The following data cover 13 films with (110) faces. Their mean nearest-neighbour distance and work function were calculated with PW91, using SIESTA.

| crystal | crystal structure | film | mean nearest-neighbour distance (Å) | work function (eV) |
|---|---|---|---|---|
| ZrNi(110) | Cmcm | 9.4 Å | 2.587 | 2.30 |
| ScAg(110) | CsCl type | 4.9 Å | 2.822 | 3.12 |
| Ti2CN(110) | P4/mmm | 6.4 Å | 2.100 | 3.37 |
| Fe2Ni5Ru3(110) | – | 9 Å, Fe at the surface | 2.500 | 4.04 |
| Na3Cd2Bi5(110) | – | 12 Å, Cd at the surface | 3.404 | 4.16 |
| Na3Ag2Bi5(110) | – | 12 Å, Ag at the surface | 3.181 | 4.22 |
| Ni5Ru3W2(110) | – | 9 Å, W at the surface | 2.533 | 4.22 |
| Al2Pt(110) | antifluorite | 8.4 Å | 2.538 | 4.28 |
| AgAu(110) | P4/mmm | 8.2 Å | 2.893 | 4.39 |
| NiRu(110) | – | 9 Å, Ru at the surface | 2.527 | 4.54 |
| ZnCdO2(110) | P4/mmm | 6.8 Å | 2.191 | 4.55 |
| Co2NiIr(110) | Pmmm | 6.3 Å | 2.488 | 4.87 |
| Ni2CuIr(110) | Pmmm | 8.4 Å | 2.539 | 5.01 |

The values of mean nearest-neighbour distance span the interval between Ti2CN(110), with 2.100 Å, and Na3Cd2Bi5(110), with 3.404 Å. Judged from this table, mean nearest-neighbour distance and work function are not related in any obvious manner. Compare ZrNi(110) and Ni2CuIr(110): the mean nearest-neighbour distance differs little (2.587 Å against 2.539 Å), while the work function differs markedly (2.30 eV against 5.01 eV).